Here we give the density of states near the Fermi level and volume per atom for 11 crystals of space group P-6m2. These are calculated values, obtained with r2SCAN in the unnamed plane-wave code.

```
crystal   DOS within 0.2 eV of the Fermi level (states/eV per atom)  volume per atom (Å³)
Ta3Nb2N5                                                       0.04                  10.8
TaInS2                                                         0.34                  20.9
ZrTaN2                                                         0.36                  11.2
ZrMo3N4                                                        0.41                  10.5
TiMo3N4                                                        0.43                   9.9
HfMo3N4                                                        0.48                  10.4
In2Ni3Sn                                                       0.49                  17.0
Cu6PtRh                                                        0.52                  12.3
NbCrC2                                                         0.55                   9.9
Ni2SeS                                                         0.64                  14.2
TiTaWC                                                         0.75                  14.1
```

Across the table, the volume per atom does not follow the density of states near the Fermi level in any obvious way. The series TiMo3N4 0.43 states/eV per atom, ZrMo3N4 0.41 states/eV per atom, HfMo3N4 0.48 states/eV per atom shows no steady trend in density of states near the Fermi level down the group.